None of the values below were measured. The mean nearest-neighbour distance, minimum direct gap and formation energy of these 18 crystals of space group Pmm2 were calculated with PBE in CP2K. No calculation was needed for the mean atomic mass, which the formula determines.

```
crystal     mean atomic mass (u)  mean nearest-neighbour distance (Å)  minimum direct gap (eV)  formation energy (eV/atom)
BaZr2PbO6                  62.30                                 2.21                      3.6                       −2.88
Sr2ZrTiO6                  41.03                                 2.10                      2.9                       −3.19
CaTi2PbO6                  43.90                                 1.98                      2.9                       −2.72
SrTi2PbO6                  48.65                                 2.00                      2.8                       −2.72
YTaPb2O6                   78.03                                 2.07                      2.5                       −2.37
MgZn5S6                    45.30                                 2.37                      2.1                       −0.93
Sr2NbBiO6                  57.31                                 2.11                      2.0                       −2.34
ZrHf2SiO8                  50.36                                 1.98                      1.6                       −3.00
MgCd2SnSe4                 85.46                                 2.67                      1.5                       −0.62
BaSrTiPbO6                 57.60                                 2.13                      1.5                       −2.36
BaPbAsBr                  124.84                                 2.98                      1.0                       −0.86
ZnGeCS                     45.52                                 2.09                      0.7                        0.13
Pb4Te2SeS                 149.38                                 3.08                      0.5                       −0.46
Si3Ge4Sn                   61.69                                 2.46                      0.4                        0.06
ScCuSeO                    50.87                                 2.15                      0.3                       −1.55
Al2GaInSb4                 90.69                                 2.72                      0.3                       −0.17
BaTiTe2H2                  73.74                                 2.36                      0.3                       −0.65
Ge4Te2SeS                  82.09                                 2.72                      0.3                       −0.16
```

- As a rule, mean atomic mass and mean nearest-neighbour distance rise together in this table.
- The tendency has exceptions, among them YTaPb2O6 and MgZn5S6. Although the mean atomic mass of YTaPb2O6 is higher, at 78.03 u against 45.30 u, its mean nearest-neighbour distance is smaller: 2.07 Å against 2.37 Å.
- Likewise, the mean atomic mass of ZrHf2SiO8 is higher than that of Sr2ZrTiO6, 50.36 u compared with 41.03 u, and still its mean nearest-neighbour distance is smaller: 1.98 Å for ZrHf2SiO8, 2.10 Å for Sr2ZrTiO6.